The table gives mean nearest-neighbour distance and lattice parameter c for 7 crystals of space group P6_222, calculated with LDA in Quantum ESPRESSO 7.5. Mean atomic mass is not a calculated result. It follows from the formula.

| crystal | mean atomic mass (u) | mean nearest-neighbour distance (Å) | c (Å) |
|---|---|---|---|
| GeO2 | 34.9 | 1.724 | 5.8729 |
| CrSi2 | 36.1 | 2.437 | 6.2719 |
| MoSi2 | 50.7 | 2.538 | 6.5305 |
| WSi2 | 80.0 | 2.547 | 6.5662 |
| VGe2 | 65.4 | 2.554 | 6.4872 |
| TiGe2 | 64.4 | 2.634 | 6.7016 |
| NbGe2 | 79.4 | 2.640 | 6.7049 |

Crystals with a larger mean nearest-neighbour distance mostly have a larger lattice parameter c as well. VGe2 goes against this. Its mean nearest-neighbour distance is larger than that of MoSi2 (2.554 Å against 2.538 Å), yet its lattice parameter c is smaller (6.4872 Å against 6.5305 Å). In the series CrSi2 2.437 Å, MoSi2 2.538 Å, WSi2 2.547 Å, one element moves down a group and the mean nearest-neighbour distance rises at each step.